**Crystals that contain gallium: formation energy and maximum atomic spin moment**

The table below lists the formation energy and maximum atomic spin moment of 9 crystals that contain gallium, all calculated with PBE in VASP.

| crystal | structure | formation energy (eV/atom) | max. spin moment of an atom (μB) |
|---|---|---|---|
| Mn3Ga7Ni2 | C2/c | −0.086 | 3.22 |
| MgGa4Ni | I4/mcm | −0.189 | 0.00 |
| NbGaFe | Pnma | −0.206 | 2.05 |
| Ta6Ga16Co6Ru | Fm-3m | −0.228 | 0.00 |
| Zr5TiCr4Ga6 | Amm2 | −0.297 | 1.98 |
| MnGaPd | P-62m | −0.300 | 3.68 |
| LuGa2Ni3 | P-62m | −0.557 | 0.00 |
| Ce3GaBr3 | Pm-3m | −1.241 | 0.99 |
| V3GaO6 | R3 | −1.944 | 1.07 |

In these crystals, the maximum atomic spin moment does not follow the formation energy in any clear way. No crystal here has a formation energy above that of Mn3Ga7Ni2, −0.086 eV/atom, and none falls below that of V3GaO6, −1.944 eV/atom. Similar formation energies do not guarantee similar maximum atomic spin moments. Zr5TiCr4Ga6 has −0.297 eV/atom and 1.98 μB, while MnGaPd has −0.300 eV/atom and 3.68 μB.